For 6 crystals of space group P-4m2 that contain gold we tabulate the density and lattice parameter a. These are computed results, obtained with r2SCAN using VASP. Bear in mind that the mean atomic mass is a property of the formula alone and not an output of the calculations.

| crystal | mean atomic mass (u) | density (g/cm³) | a (Å) |
|---|---|---|---|
| In3AuSb2Te2 | 130.0 | 6.29 | 4.608 |
| LiAuPbN2 | 87.8 | 9.63 | 3.904 |
| Zn3Ni3Au2 | 95.8 | 12.00 | 3.752 |
| In3AuP2Te2 | 107.3 | 6.07 | 4.334 |
| InAuSe2 | 117.4 | 7.06 | 4.263 |
| Li4AgAuSb2 | 72.0 | 6.72 | 4.655 |

The largest lattice parameter a in the table belongs to Li4AgAuSb2, at 4.655 Å, and the smallest to Zn3Ni3Au2, at 3.752 Å. As a general trend, a crystal with a higher density tends to have a smaller lattice parameter a. One case running against this is Li4AgAuSb2, whose density (6.72 g/cm³) exceeds that of In3AuP2Te2 (6.07 g/cm³) while its lattice parameter a (4.655 Å) is larger than that of In3AuP2Te2 (4.334 Å).